# Properties of crystals that contain lithium: maximum zone-centre phonon frequency without LO shift, minimum optical phonon frequency and effective electron mass

Listed here are maximum zone-centre phonon frequency without LO shift, minimum optical phonon frequency and effective electron mass for 6 crystals that contain lithium. The values were obtained from calculations with PBEsol+D3(BJ) in SIESTA 5.4.2. The mean atomic mass is derived from the chemical formula rather than from the calculations.

\begin{tabular}{lrrrr}
\hline
crystal & max. phonon at Γ, no LO shift (cm⁻¹) & mean atomic mass (u) & min. optical phonon at Γ (cm⁻¹) & electron mass (mₑ) \\
\hline
Li4SO (P-43m) & 764 & 13 & -90 & 0.414 \\
Li3SbO4 (P-43m) & 729 & 26 & -161 & 0.787 \\
LiGaO2 (P4/mmm) & 699 & 27 & 152 & 0.163 \\
LiCuS (half-Heusler) & 428 & 34 & 210 & 0.210 \\
Li2CdSnS4 (I-42m) & 450 & 47 & 68 & 0.240 \\
LiBiBr2Cl2 (Cmmm) & 275 & 74 & -26 & 0.556 \\
\hline
\end{tabular}

- Where the maximum zone-centre phonon frequency without LO shift is higher, the mean atomic mass is usually lower.
- An exception is seen for Li2CdSnS4 and LiCuS: Li2CdSnS4 has the higher maximum zone-centre phonon frequency without LO shift of the two (450 cm⁻¹ against 428 cm⁻¹), yet its mean atomic mass is higher (47 u against 34 u).
- Li4SO shows the highest maximum zone-centre phonon frequency without LO shift of the table and LiBiBr2Cl2 the lowest.

In the phonon table, negative frequencies are used to denote imaginary modes. Their presence indicates that the structure is not stable in this form.